Maximum atomic spin moments calculated for crystals of three elements

Using VASP, the maximum atomic spin moments of the 9 crystals of three elements collected in this table were computed with rSCAN. Before these calculations, the structures had been relaxed with PBEsol. The column of mean atomic masses is derived from the formulas rather than computed.

| crystal | mean atomic mass (u) | max. spin moment of an atom (μB) |
|---|---|---|
| Co7Pd2Sn3 (P3m1) | 81.79 | 2.0 |
| NbZn2Ni9 (P4/mmm) | 62.66 | 0.5 |
| Co2NiRh3 (R32) | 80.88 | 2.1 |
| LaGdB12 (Fm-3m) | 30.42 | 6.7 |
| Fe3NiN (Pm-3m) | 48.05 | 2.7 |
| LiMnAs (P4/nmm) | 45.60 | 3.9 |
| Co7Cu2Ag3 (P3m1) | 71.94 | 1.9 |
| YVAs2 (P4/mmm) | 72.42 | 2.2 |
| Mn3NiN (P-4m2) | 47.50 | 3.2 |

- In most cases, a higher mean atomic mass goes together with a smaller maximum atomic spin moment.
- Compared with NbZn2Ni9, Co2NiRh3 has a higher mean atomic mass (80.88 u vs. 62.66 u) and still a larger maximum atomic spin moment (2.1 μB vs. 0.5 μB), contrary to the trend.
- At the upper end of the range of maximum atomic spin moment lies LaGdB12 with 6.7 μB, and at the lower end NbZn2Ni9 with 0.5 μB.